For 12 crystals of two elements, the table shows the density of states near the Fermi level and mean nearest-neighbour distance. These were obtained from optB88-vdW calculations in SIESTA 5.4.2. Unlike the other columns, the mean atomic mass comes from the formula alone.

```
crystal   structure  mean atomic mass (u)  DOS within 0.2 eV of the Fermi level (states/eV per atom)  mean nearest-neighbour distance (Å)
NiSi           Pnma                 43.39                                                      0.296                               2.2999
LuMg      CsCl type                 99.64                                                      1.175                               3.1914
Pt3Sn    Cu3Au type                175.99                                                      0.292                               2.8855
Al3Ag    Cu3Au type                 47.20                                                      0.346                               2.9063
Cu7W          Fm-3m                 78.58                                                      1.040                               2.6083
MnO       rock salt                 35.47                                                      0.479                               2.2144
MnFe3          Cmmm                 55.62                                                      1.022                               2.4371
MgAg      CsCl type                 66.09                                                      0.288                               2.8769
MoGe         P6/mmm                 84.29                                                      0.628                               2.6902
VIr3     Cu3Au type                156.90                                                      0.564                               2.7114
InN       rock salt                 64.41                                                      0.158                               2.3697
FeGe         P6/mmm                 64.24                                                      0.810                               2.4899
```

The data give no clear trend between the density of states near the Fermi level and the mean atomic mass. The density of states near the Fermi level ranges from 0.158 states/eV per atom for InN to 1.175 states/eV per atom for LuMg. The density of states near the Fermi level is almost equal for NiSi (0.296 states/eV per atom) and Pt3Sn (0.292 states/eV per atom). The mean atomic mass, however, is 43.39 u for NiSi and 175.99 u for Pt3Sn.